For 11 crystals of two elements, the minimum direct gaps were calculated with WC using FLEUR MaX-R8.1. The results are tabulated below. Structures used here came from an earlier relaxation with PBEsol. Unlike the other columns, the mean atomic mass followed directly from the formula.

| crystal | structure | minimum direct gap (eV) | mean atomic mass (u) |
|---|---|---|---|
| RuSi | P2_13 | 0.328 | 64.6 |
| MoSn2 | P6_222 | 0.332 | 111.1 |
| CdS | P3m1 | 0.987 | 72.2 |
| GeO2 | P4_2/mnm | 1.528 | 34.9 |
| AlAs | wurtzite | 1.706 | 51.0 |
| SnO2 | I4_1/amd | 1.892 | 50.2 |
| BaSe | rock salt | 2.033 | 108.2 |
| AlH3 | R-3c | 2.571 | 7.5 |
| Ga2O3 | R-3c | 2.954 | 37.5 |
| ZnF2 | rutile | 3.494 | 34.5 |
| SiC | zinc blende | 4.476 | 20.0 |

A higher mean atomic mass tended to go with a smaller minimum direct gap in this table. One case ran the other way: BaSe, with the higher mean atomic mass (108.2 u against 34.9 u for GeO2), had a minimum direct gap of 2.033 eV, larger than the 1.528 eV of GeO2. The minimum direct gap ranged from 0.328 eV for RuSi up to 4.476 eV for SiC. GeO2 and ZnF2 had nearly the same mean atomic mass (34.9 u and 34.5 u) but clearly different values of minimum direct gap (1.528 eV and 3.494 eV).